Table 1 lists the work function and density of states near the Fermi level of 6 films with (110) faces, calculated at the vdW-DF2 level with SIESTA. Each structure had been relaxed with PBE before the present calculations.

| crystal | crystal structure | film | work function (eV) | DOS within 0.2 eV of the Fermi level (states/eV per atom) |
|---|---|---|---|---|
| TiC(110) | rock salt | 15.3 Å | 4.0 | 0.335 |
| TaReSi4(110) | C2/m | 9.0 Å | 4.9 | 0.420 |
| ZnNi(110) | P4/mmm | 7.7 Å | 4.4 | 0.459 |
| NaTl(110) | CsCl type | 8.1 Å | 2.9 | 0.626 |
| TiCo(110) | CsCl type | 6.3 Å | 3.8 | 0.752 |
| FeNi(110) | P4/mmm | 5.3 Å | 4.4 | 0.981 |

Among the crystals listed, the largest work function is found for TaReSi4(110), at 4.9 eV, while NaTl(110) has the smallest, at 2.9 eV. No clear relation between density of states near the Fermi level and work function is apparent in this table.